We ran SevenNet-l3i5 calculations in SevenNet 0.13.0 for 14 silicon-doped crystals, and the table gives their distance to the site's neighbours and substitution energy.

```
crystal      crystal structure                             defect  mean distance to neighbours (Å)  substitution energy (eV)
YScAlInO6                   R3         Si-doped, cell of 40 atoms                            1.855                      1.88
BP                    wurtzite         Si-doped, cell of 36 atoms                            2.025                      1.07
GaTeCl                       –  Si-doped, sheet, cell of 36 atoms                            2.071                      0.65
CuBS2                    I-42d         Si-doped, cell of 32 atoms                            2.163                     -0.28
SrTiO3                  I4/mcm         Si-doped, cell of 40 atoms                            2.276                      8.99
Ga5BP6                    P3m1         Si-doped, cell of 36 atoms                            2.374                      1.38
AlFeCo2                Heusler         Si-doped, cell of 32 atoms                            2.414                     -0.04
Ge                    P6_3/mmc         Si-doped, cell of 36 atoms                            2.426                      0.03
Al4Ga2Sb5As               P3m1         Si-doped, cell of 48 atoms                            2.616                      0.85
ScAl2              cubic Laves         Si-doped, cell of 24 atoms                            2.675                     -0.16
Zr3N4                    Fd-3m         Si-doped, cell of 28 atoms                            2.725                      3.17
Al7Ga                     Cmmm         Si-doped, cell of 32 atoms                            2.848                      0.30
YAl3                  P6_3/mmc         Si-doped, cell of 24 atoms                            3.003                     -0.31
Na3P                  P6_3/mmc         Si-doped, cell of 24 atoms                            3.128                      2.00
```

The distance to the site's neighbours ranges from 1.855 Å for Si-doped YScAlInO6 up to 3.128 Å for Si-doped Na3P. In this table, the distance to the site's neighbours and the substitution energy are not related in any clear way.